For 11 crystals that contain carbon, the mean nearest-neighbour distance and formation energy were computed at the revTPSS level in VASP and are listed here. Unlike the other columns, the mean atomic mass followed directly from the formula.

| crystal | structure | mean nearest-neighbour distance (Å) | formation energy (eV/atom) | mean atomic mass (u) |
|---|---|---|---|---|
| GePb2C | Pmn2_1 | 2.43 | 0.96 | 124.76 |
| Mg6SiTe2C | Fm-3m | 2.46 | -0.33 | 44.11 |
| GeSn3C4 | P-43m | 2.09 | 0.60 | 59.60 |
| TaVC | P3m1 | 2.09 | -0.58 | 81.30 |
| Mn2FeSnC | P4/mmm | 2.08 | -0.10 | 59.29 |
| SiC | P6_3mc | 1.88 | -0.37 | 20.05 |
| Ta2VC3 | P-3m1 | 2.17 | -0.65 | 74.81 |
| Ge8Pb3C | Pm | 2.40 | 0.37 | 101.22 |
| HfTiAsC | P3m1 | 2.32 | -0.85 | 78.32 |
| Zn2Ni6C | Fm-3m | 2.01 | -0.20 | 54.99 |
| Ni6Cu2C | Fm-3m | 2.00 | 0.03 | 54.58 |

Sorting the crystals by formation energy did not bring the mean atomic mass into any clear order. The 3 crystals that contain germanium had a mean formation energy of 0.64 eV/atom, the others one of -0.38 eV/atom.